### Densities of crystals of space group P3m1

Unnamed-code calculations at the r2SCAN+rVV10 level were carried out for 9 crystals of space group P3m1, and the resulting densities are tabulated below. No calculation is required for the mean atomic mass, which is determined by the formula.

```
crystal,mean atomic mass (u),density (g/cm³)
WSnTe4,135.49,7.7
GeSeS,61.22,4.8
SbAs5Te7Se2,103.17,6.2
Ti2NbSe2S4,52.76,4.3
ZrWSe4,98.49,7.1
AlGa3In2Sb6,99.70,5.4
Mg2Zn4Se5S,61.42,4.4
BiAsTe2,134.78,7.3
HfWSe4,113.04,8.1
```

Among the crystals listed, HfWSe4 has the highest density, at 8.1 g/cm³, and Ti2NbSe2S4 the lowest, at 4.3 g/cm³. The mean atomic mass is mostly higher where the density is higher.

This tendency is not followed by GeSeS and Mg2Zn4Se5S. Although GeSeS has the higher density (4.8 g/cm³ against 4.4 g/cm³), its mean atomic mass is lower (61.22 u against 61.42 u). Heavier atoms are found in Mg2Zn4Se5S than in GeSeS, yet Mg2Zn4Se5S has the lower density. The reason lies in the volume per atom, which is 23.048 Å³ for Mg2Zn4Se5S and 21.383 Å³ for GeSeS. As density equals mean atomic mass over volume per atom, the larger volume of Mg2Zn4Se5S decides the comparison.